## The substitution energy and distance to the site's neighbours of thallium-doped crystals

This table gives 12 thallium-doped crystals and their substitution energy and distance to the site's neighbours. All values come from PET-OMat-S calculations run in UPET 0.3.1.

| crystal | crystal structure | defect | substitution energy (eV) | mean distance to neighbours (Å) |
|---|---|---|---|---|
| BaSnO3 | cubic perovskite | Tl-doped, cell of 40 atoms | 5.92 | 3.016 |
| CdI2 | – | Tl-doped, sheet, cell of 36 atoms | 0.65 | 3.390 |
| KNa3Al2In2 | P-4m2 | Tl-doped, cell of 32 atoms | 0.09 | 3.273 |
| InAg2BSe4 | I-4 | Tl-doped, cell of 32 atoms | 0.87 | 2.731 |
| VInCd2As4 | I-4 | Tl-doped, cell of 32 atoms | 0.20 | 2.770 |
| CsRbSb2O6 | Fm-3m | Tl-doped, cell of 40 atoms | 1.64 | 2.838 |
| MgCdSn2O6 | R3 | Tl-doped, cell of 40 atoms | 1.64 | 2.378 |
| CdHg4TeSe4 | Imm2 | Tl-doped, cell of 30 atoms | 0.03 | 2.793 |
| MgGa2SnAs4 | I-42m | Tl-doped, cell of 32 atoms | 0.92 | 2.715 |
| Zr3AlIn2 | P4/mmm | Tl-doped, cell of 24 atoms | 1.03 | 3.067 |
| Nb2FePtSn2 | I-42d | Tl-doped, cell of 24 atoms | 1.49 | 2.920 |
| SrNb2PbO6 | Fm-3m | Tl-doped, cell of 40 atoms | -0.88 | 2.958 |

In this table, the distance to the site's neighbours and the substitution energy show no clear relation. Among these crystals, the distance to the site's neighbours is largest for Tl-doped CdI2 and smallest for Tl-doped MgCdSn2O6. The values are 3.390 Å and 2.378 Å.

Only neutral defects are considered. The pure elements serve as the source and sink of the exchanged atoms.